**Computed electron affinity, mean nearest-neighbour distance and minimum direct gap for a set of films with (10-11) faces that contain oxygen**

This section collects the electron affinity, mean nearest-neighbour distance and minimum direct gap of 7 films with (10-11) faces that contain oxygen. Every value was obtained from HSE06 calculations carried out in the unnamed plane-wave code.

| crystal | crystal structure | film | electron affinity (eV) | mean nearest-neighbour distance (Å) | minimum direct gap (eV) |
|---|---|---|---|---|---|
| SrTa2O6(10-11) | P-31m | 10.4 Å | 2.18 | 1.9667 | 6.077 |
| ZrGe2O6(10-11) | P-31m | 12.4 Å | 3.22 | 1.8627 | 5.093 |
| TiZnO3(10-11) | R-3 | 4.2 Å | 2.47 | 1.8721 | 4.886 |
| Sc6TeO12(10-11) | R-3 | 11.8 Å | 2.45 | 1.9516 | 4.765 |
| MgGeO3(10-11) | R-3 | 4.1 Å | 1.94 | 1.8846 | 4.726 |
| CaSnO3(10-11) | R-3 | 4.5 Å | 1.63 | 2.1050 | 3.953 |
| ZnGeO3(10-11) | R-3 | 8.2 Å | 4.67 | 1.8111 | 3.586 |

The two ends of the range in electron affinity are marked by ZnGeO3(10-11), with 4.67 eV, and by CaSnO3(10-11), with 1.63 eV. In these crystals, a larger electron affinity generally goes along with a smaller mean nearest-neighbour distance.

The trend does not hold for every pair. For SrTa2O6(10-11) the electron affinity is 2.18 eV, larger than the 1.94 eV of MgGeO3(10-11), but the mean nearest-neighbour distance of SrTa2O6(10-11) is 1.9667 Å, which is larger than the 1.8846 Å found for MgGeO3(10-11). Taking the 3 crystals that contain germanium as one group, their mean electron affinity comes to 3.28 eV, against 2.18 eV for all other crystals in the table.